The values of density of states near the Fermi level, transverse speed of sound, volume per atom and Young's modulus shown here for 11 crystals of space group P4/mmm were obtained from calculations with PBEsol, run in the unnamed code.

```
crystal,DOS within 0.2 eV of the Fermi level (states/eV per atom),transverse speed of sound (km/s),volume per atom (Å³),Young's modulus (GPa)
AuPdSn4,0.39,0.966,23.499,25
Ta3Nb,1.39,2.064,17.647,173
Co2AgW,1.32,2.152,12.806,171
Ti3Cu2W,1.17,2.428,14.575,138
TiTaIr2,0.66,2.539,15.089,288
Ni5GeAs,0.60,2.734,11.804,179
Ti2AlRu,0.97,2.934,14.892,145
TiGaRu2,0.60,3.197,13.655,261
TiFePb2O6,0.18,3.214,11.592,232
IrRu,0.88,3.723,13.677,606
K2TaBiO6,0.25,3.789,13.596,237
```

In transverse speed of sound, the table spans from AuPdSn4, at 0.966 km/s, up to K2TaBiO6, at 3.789 km/s. Crystals with a higher Young's modulus tend to have a higher transverse speed of sound as well, though not in every case. The tendency does not hold for TiTaIr2 and TiFePb2O6. Although the Young's modulus of TiTaIr2 is higher (288 GPa compared with 232 GPa), its transverse speed of sound of 2.539 km/s is lower than the 3.214 km/s of TiFePb2O6. The 3 crystals that contain ruthenium have a mean transverse speed of sound of 3.285 km/s, compared with 2.486 km/s for the others.